### Calculated volume per atom and formation energy for crystals of space group P3m1

The values of volume per atom and formation energy shown here for 6 crystals of space group P3m1 come from vdW-DF2 calculations carried out in SIESTA.

| crystal | volume per atom (Å³) | formation energy (eV/atom) |
|---|---|---|
| MgZn3Se2S2 | 23.87 | -1.1320 |
| HfTi2CN2 | 11.25 | -1.5968 |
| Zn3HgSe2S2 | 24.82 | -0.7804 |
| GaAlN2 | 11.90 | -1.1738 |
| GaSbN2 | 18.04 | 0.1665 |
| Zn3CdSe2S2 | 24.68 | -0.8961 |

There is a general tendency here: where the volume per atom is larger, the formation energy is usually higher as well. One exception is Zn3CdSe2S2 against GaSbN2: Zn3CdSe2S2 has the larger volume per atom (24.68 Å³ against 18.04 Å³), yet its formation energy is lower, at -0.8961 eV/atom compared with 0.1665 eV/atom.